Below, distance to the site's neighbours and maximum gap near the Fermi level for 10 zirconium-doped crystals. All of it was calculated in VASP 6.6.1 at the PBEsol level.

```json
[
  {"crystal": "BiSbSe3", "crystal structure": "–", "defect": "Zr-doped, sheet, cell of 35 atoms", "mean distance to neighbours (Å)": 2.71, "max. gap near the Fermi level (eV)": 0.6},
  {"crystal": "LuNiSb", "crystal structure": "half-Heusler", "defect": "Zr-doped, cell of 24 atoms", "mean distance to neighbours (Å)": 2.60, "max. gap near the Fermi level (eV)": 0.3},
  {"crystal": "YSc4InN6", "crystal structure": "C2/m", "defect": "Zr-doped, cell of 36 atoms", "mean distance to neighbours (Å)": 2.25, "max. gap near the Fermi level (eV)": 0.7},
  {"crystal": "YScAl2N4", "crystal structure": "C2", "defect": "Zr-doped, cell of 32 atoms", "mean distance to neighbours (Å)": 2.20, "max. gap near the Fermi level (eV)": 0.7},
  {"crystal": "La3ScO6", "crystal structure": "R3", "defect": "Zr-doped, cell of 30 atoms", "mean distance to neighbours (Å)": 2.19, "max. gap near the Fermi level (eV)": 3.4},
  {"crystal": "AlGa2N3", "crystal structure": "Immm", "defect": "Zr-doped, cell of 30 atoms", "mean distance to neighbours (Å)": 2.17, "max. gap near the Fermi level (eV)": 1.5},
  {"crystal": "LuYO3", "crystal structure": "P3m1", "defect": "Zr-doped, +1% biaxial strain in the (0001) plane, cell of 30 atoms", "mean distance to neighbours (Å)": 2.13, "max. gap near the Fermi level (eV)": 3.8},
  {"crystal": "Sc2AlGaO6", "crystal structure": "R3", "defect": "Zr-doped, cell of 40 atoms", "mean distance to neighbours (Å)": 2.13, "max. gap near the Fermi level (eV)": 4.2},
  {"crystal": "Ba2TiSnO6", "crystal structure": "Amm2", "defect": "Zr-doped, cell of 40 atoms", "mean distance to neighbours (Å)": 2.08, "max. gap near the Fermi level (eV)": 2.2},
  {"crystal": "LaYTa2O8", "crystal structure": "C2", "defect": "Zr-doped, cell of 24 atoms", "mean distance to neighbours (Å)": 2.02, "max. gap near the Fermi level (eV)": 3.9}
]
```

On the whole, the crystals with a larger maximum gap near the Fermi level are the ones with a smaller distance to the site's neighbours. Zr-doped LuYO3 breaks this: its maximum gap near the Fermi level is larger than that of Zr-doped Ba2TiSnO6, 3.8 eV against 2.2 eV, yet its distance to the site's neighbours is larger, 2.13 Å against 2.08 Å. For the 5 crystals that contain oxygen, the mean maximum gap near the Fermi level comes to 3.5 eV. The others average 0.8 eV.